## Results for films with (001) faces: band gap, electron affinity and ionisation energy

For 9 films with (001) faces, the band gap, electron affinity and ionisation energy were computed with GPAW using PBEsol. The values are collected in the table below.

```
crystal       crystal structure                    film  band gap (eV)  electron affinity (eV)  ionisation energy (eV)
GeSnO4(001)                   –   8 Å, O at the surface          0.995                   6.321                     7.3
KCl(001)              rock salt                  18.7 Å          5.053                   1.201                     6.3
MgSiO3(001)                C2/c                   7.4 Å          3.110                   2.826                     5.9
BaMoS4(001)              I4_1/a                  16.2 Å          1.051                   4.652                     5.7
AgCl(001)                     –  8 Å, Ag at the surface          0.940                   4.432                     5.4
InI(001)                   Cmcm                  14.1 Å          1.473                   3.649                     5.1
LiScTe4(001)             P2_1/c                  10.4 Å          0.495                   4.471                     5.0
Si3Ge(001)                 P2/m         6.7 Å, H-capped          0.948                   3.632                     4.6
Ge(001)                 diamond        15.6 Å, H-capped          0.699                   3.791                     4.5
```

At the upper end of the band gap values stands KCl(001) with 5.053 eV. The lower end is held by LiScTe4(001), with 0.495 eV. The table shows a general tendency for the ionisation energy to rise with the band gap, even if individual crystals depart from it. Counter to this trend, the band gap of MgSiO3(001) (3.110 eV) is larger than that of GeSnO4(001) (0.995 eV), and yet the ionisation energy of MgSiO3(001) (5.9 eV) is lower than that of GeSnO4(001) (7.3 eV).